### Table of density and mean nearest-neighbour distance for crystals of four elements

Using HSE03+SOC in the unnamed code, we calculate the density and mean nearest-neighbour distance for each of 7 crystals of four elements. The table shows the values.

```
crystal           density (g/cm³)  mean nearest-neighbour distance (Å)
Ta2WCN2 (Pm)                14.50                                 2.07
Ta2RuCN2 (Pm)               12.35                                 2.02
Ta2NbCN2 (Pm)               11.87                                 2.08
Ta2VCN2 (Pm)                11.68                                 2.05
YBi3Se2O4 (Amm2)             8.53                                 2.45
YBiSeO2 (Cmcm)               7.59                                 2.46
Y3BiSe2O4 (Amm2)             6.53                                 2.43
```

In most cases, a larger mean nearest-neighbour distance goes with a lower density. The tendency does not hold for Ta2WCN2 and Ta2RuCN2. Although Ta2WCN2 has the larger mean nearest-neighbour distance of the two, 2.07 Å against 2.02 Å, its density of 14.50 g/cm³ is higher than the 12.35 g/cm³ of Ta2RuCN2. Among the crystals that contain selenium, 3 in all, the mean density is 7.55 g/cm³. For the rest it is 12.60 g/cm³.